The table lists the volume per atom and density of 14 crystals of space group P1 that contain sulfur, calculated with PBE in the unnamed code. The mean atomic mass was obtained from the formula of each crystal, not calculated.

| crystal | volume per atom (Å³) | density (g/cm³) | mean atomic mass (u) |
|---|---|---|---|
| S | 32.7 | 1.6 | 32.06 |
| Al3S4I | 32.3 | 2.2 | 42.01 |
| Be3S5 | 16.7 | 2.3 | 23.42 |
| CdS5 | 31.7 | 2.4 | 45.45 |
| Cd2S5 | 34.3 | 2.7 | 55.02 |
| Mg4Zn3Be5S12 | 18.5 | 2.7 | 30.13 |
| Mg3Zn7S10 | 21.0 | 3.4 | 42.56 |
| ZnS | 20.2 | 4.0 | 48.72 |
| Zn4SeS3 | 21.0 | 4.3 | 54.58 |
| CdS | 26.0 | 4.6 | 72.23 |
| Zn3Se2S | 22.4 | 4.8 | 64.36 |
| Mg2ZnCd9S6O6 | 19.7 | 5.0 | 58.92 |
| Zn2Be3Cd2Hg3S10 | 21.1 | 5.1 | 65.25 |
| Sn2PbS3 | 27.1 | 5.5 | 90.13 |

Of all entries, Sn2PbS3 has the highest density, at 5.5 g/cm³, and S the lowest density, at 1.6 g/cm³. The density is usually higher where the mean atomic mass is higher. Exceptions exist. One is S, whose mean atomic mass of 32.06 u is higher than the 23.42 u of Be3S5, while its density of 1.6 g/cm³ is lower than the 2.3 g/cm³ of Be3S5. The atoms in S take up more room than those in Be3S5, at 32.7 Å³ per atom against 16.7 Å³. That is why S is the less dense crystal despite its heavier atoms. For Cd2S5 and Zn4SeS3, the mean atomic mass is almost the same, 55.02 u and 54.58 u, whereas the density is clearly different, 2.7 g/cm³ and 4.3 g/cm³. The mean density is 4.2 g/cm³ among the 7 crystals that contain zinc and 3.0 g/cm³ among the rest.